Calculated minimum optical phonon frequency and density are given for 10 crystals that contain caesium, using SevenNet-0+D3(BJ) as implemented in SevenNet.

| crystal | structure | min. optical phonon at Γ (cm⁻¹) | density (g/cm³) |
|---|---|---|---|
| CsBaI3 | cubic perovskite | 10 | 3.8 |
| Cs2CdTe2O6 | R-3m | 47 | 5.4 |
| Cs4TaBiF12 | P-3m1 | -31 | 4.7 |
| Cs3Na3Br2O2 | Fmmm | -50 | 3.8 |
| CsRbS | P4/nmm | 25 | 3.6 |
| CsCdCl3 | cubic perovskite | 43 | 4.0 |
| Cs2PdF6 | Fm-3m | 59 | 4.4 |
| Cs2Cu2Br3Cl3 | Cm | 28 | 4.4 |
| CsLiMn3O6 | C2 | -124 | 4.5 |
| CsLiBi2O6 | R32 | -211 | 7.3 |

With 59 cm⁻¹, the minimum optical phonon frequency of Cs2PdF6 is the highest in the set. At the other end, CsLiBi2O6 has -211 cm⁻¹. No clear relation between density and minimum optical phonon frequency is apparent in this table. A mean minimum optical phonon frequency of -84 cm⁻¹ is found for the 4 crystals that contain oxygen. The remaining crystals average 22 cm⁻¹.

Negative entries in the phonon frequency table denote imaginary frequencies, indicating that the structure is not stable in this form.